**Density and mean nearest-neighbour distance of crystals of space group I4/m that contain calcium**

In this exercise we look at 9 crystals of space group I4/m that contain calcium. Their density and mean nearest-neighbour distance were calculated with PET-OMat-S, using UPET 0.3.1, and are listed in the table.

| crystal | density (g/cm³) | mean nearest-neighbour distance (Å) |
|---|---|---|
| Ba2CaWO6 | 6.4 | 2.1723 |
| SrCa4 | 1.9 | 3.9214 |
| Ca2ScTaO6 | 5.3 | 2.0971 |
| Ca2VSbO6 | 4.7 | 2.0886 |
| Ca2TiMoO6 | 4.4 | 2.0686 |
| Ca2VBiO6 | 5.4 | 2.0578 |
| BaCa4 | 2.1 | 3.9213 |
| Ca2LiRuO6 | 4.2 | 2.0110 |
| Ca2VAsO6 | 4.5 | 1.9920 |

No clear connection between mean nearest-neighbour distance and density appears among the crystals listed. The series Ca2VAsO6 1.9920 Å, Ca2VSbO6 2.0886 Å, Ca2VBiO6 2.0578 Å replaces one element by the next in its group, yet the mean nearest-neighbour distance rises at some steps and falls at others.